Calculated minimum optical phonon frequency and transverse speed of sound of crystals that contain tantalum

Below are 12 crystals that contain tantalum with their minimum optical phonon frequency and transverse speed of sound, each calculated with PBE using VASP.

| crystal | min. optical phonon at Γ (cm⁻¹) | transverse speed of sound (km/s) |
|---|---|---|
| Ca2ScTaO6 (Pmm2) | 54.28 | 3.128 |
| TiTaGe2 (Amm2) | 91.07 | 2.118 |
| Ta7Nb (Im-3m) | 87.01 | 1.951 |
| RbNaTa2O6 (P4/mmm) | −86.61 | 3.820 |
| TaAl12 (Im-3) | 120.18 | 2.486 |
| KLiTa2O6 (Cmmm) | −208.91 | 3.999 |
| TaAl3 (I4/mmm) | 156.80 | 3.899 |
| TaNbC (P3m1) | 143.23 | 3.329 |
| Li2TaCo3O8 (R-3m) | 53.27 | 3.264 |
| Ta2Ir (I4/mcm) | 87.26 | 2.105 |
| Ta2VMn (P2/m) | 111.62 | 2.416 |
| TaFe3 (Fm-3m) | 200.31 | 2.721 |

In this table there is no clear relation between the minimum optical phonon frequency and the transverse speed of sound. The mean minimum optical phonon frequency is −46.99 cm⁻¹ for the 4 crystals that contain oxygen and 124.69 cm⁻¹ for all others.

Negative values in the frequency table below are how imaginary phonon frequencies are listed. Where one appears, the structure is not stable as given.